# Crystals of three elements: density of states near the Fermi level and Fermi velocity

Using revTPSS in VASP, we calculated the density of states near the Fermi level and Fermi velocity of 11 crystals of three elements, and the results are listed below. The structures used here had been relaxed beforehand with a different method, r2SCAN. The mean atomic mass is not a calculated result. It follows directly from the formula.

| crystal | DOS within 0.2 eV of the Fermi level (states/eV per atom) | mean Fermi velocity (×10⁵ m/s) | mean atomic mass (u) |
|---|---|---|---|
| Li2AuSn (F-43m) | 0.3 | 10.7 | 82 |
| WSiC2 (P3m1) | 0.3 | 4.7 | 59 |
| HfMoN2 (P-3m1) | 0.3 | 3.9 | 76 |
| Ga2TeS (P4/mmm) | 0.3 | 9.0 | 75 |
| Al2TeS (P4/mmm) | 0.3 | 8.5 | 53 |
| AlWC2 (P3m1) | 0.4 | 3.3 | 59 |
| Hf2SiGe (Pmmm) | 0.4 | 4.8 | 114 |
| VGaSe2 (R-3m) | 0.6 | 4.2 | 70 |
| Fe2NiPt (Pmmm) | 0.6 | 4.2 | 91 |
| Co2NiPt (Pmmm) | 1.0 | 3.2 | 93 |
| Ti2AlCu (Cmmm) | 1.0 | 3.0 | 47 |

In most cases, the crystals with a higher Fermi velocity show a lower density of states near the Fermi level. Counterexample: Hf2SiGe, Fermi velocity 4.8 ×10⁵ m/s, density of states near the Fermi level 0.4 states/eV per atom, against HfMoN2, Fermi velocity 3.9 ×10⁵ m/s, density of states near the Fermi level 0.3 states/eV per atom. The Fermi velocity is higher for Hf2SiGe, the density of states near the Fermi level higher.